Using the unnamed code at the r2SCAN level, I obtained the effective hole mass, minimum direct gap and effective electron mass of 10 crystals of four elements, as listed below. All structures were first relaxed with r2SCAN+D3(BJ), and I used them as they were.

| crystal | structure | hole mass (mₑ) | minimum direct gap (eV) | electron mass (mₑ) |
|---|---|---|---|---|
| In8TeSe6S | Cm | 0.23 | 0.83 | 0.124 |
| GeSn2Se5S | Cm | 0.82 | 0.79 | 0.363 |
| GeSnSe2S2 | P3m1 | 0.48 | 0.95 | 0.367 |
| HfSnSe2S2 | P3m1 | 0.35 | 1.64 | 0.428 |
| ZrSnSe2S2 | P3m1 | 0.35 | 1.57 | 0.458 |
| BiSbTe2S | R3m | 0.33 | 0.36 | 0.525 |
| NaHf2HO5 | Cm | 1.57 | 3.49 | 0.644 |
| TiSnSe2S2 | P3m1 | 0.20 | 0.50 | 0.695 |
| Al2GaB3N6 | P-6m2 | 0.53 | 2.05 | 0.857 |
| NaZr2HO5 | Cm | 1.60 | 3.75 | 1.265 |

The minimum direct gap is largest for NaZr2HO5, with 3.75 eV, and smallest for BiSbTe2S, with 0.36 eV. In most cases, the crystal with the larger effective hole mass also has the larger minimum direct gap. The tendency does not hold for GeSn2Se5S and HfSnSe2S2: although the effective hole mass of GeSn2Se5S (0.82 mₑ) is larger than that of HfSnSe2S2 (0.35 mₑ), the minimum direct gap of GeSn2Se5S (0.79 eV) is smaller than that of HfSnSe2S2 (1.64 eV). Down the group, the minimum direct gap grows at every step: TiSnSe2S2 0.50 eV, ZrSnSe2S2 1.57 eV, HfSnSe2S2 1.64 eV.